Each row gives gap between filled and empty levels and maximum atomic spin moment for one of 7 silver-doped crystals. The numbers were calculated with PBEsol, using SIESTA. Structure relaxation was done separately, with PBE.

| crystal | crystal structure | defect | gap between filled and empty levels (eV) | max. spin moment of an atom (μB) |
|---|---|---|---|---|
| MgMnTe2 | P-4m2 | Ag-doped, cell of 32 atoms | 0.000 | 4.331 |
| NaFeO2 | C2/m | Ag-doped, cell of 32 atoms | 0.000 | 3.907 |
| MgCdSn2O6 | R3 | Ag-doped, cell of 40 atoms | 0.000 | 0.402 |
| Si3SnO8 | Immm | Ag-doped, cell of 48 atoms | 0.094 | 0.383 |
| ZnBeO2 | I-42d | Ag-doped, cell of 40 atoms | 0.192 | 0.326 |
| LiCdPO4 | C2 | Ag-doped, +1.6% biaxial strain in the (110) plane, cell of 35 atoms | 0.333 | 0.359 |
| SiO2 | C2 | Ag-doped, cell of 24 atoms | 0.348 | 0.370 |

In this table, the gap between filled and empty levels tends to drop as the maximum atomic spin moment rises. The tendency does not hold for Ag-doped SiO2 compared with Ag-doped ZnBeO2. Ag-doped SiO2 has the larger maximum atomic spin moment, 0.370 μB against 0.326 μB. Its gap between filled and empty levels of 0.348 eV is still larger than the 0.192 eV of Ag-doped ZnBeO2.